Calculated minimum direct gap and mean nearest-neighbour distance of sheets that contain antimony

This table collects the calculated minimum direct gap and mean nearest-neighbour distance of 10 sheets that contain antimony. SIESTA 5.4.2 serves for all calculations, which use PBEsol.

| crystal | minimum direct gap (eV) | mean nearest-neighbour distance (Å) |
|---|---|---|
| PbSb2Te4 | 1.1 | 3.0852 |
| Bi3SbTe6 | 1.2 | 3.0677 |
| SnSb2Te4 | 0.8 | 3.0595 |
| YSnSbTe4 | 0.6 | 3.0483 |
| Sb2Te3 | 1.0 | 3.0367 |
| BiSbTe2Se | 1.1 | 3.0235 |
| GeSb2Te4 | 0.5 | 2.9738 |
| GeSb2Te3Se | 0.4 | 2.9207 |
| ScSbTe2Se | 1.0 | 2.8878 |
| Bi3SbSe6 | 1.2 | 2.8780 |

We split the table into the 3 crystals that contain bismuth and the others. Their mean minimum direct gap is 1.2 eV and 0.8 eV, respectively. In this set, the mean nearest-neighbour distance does not follow the minimum direct gap in any evident way.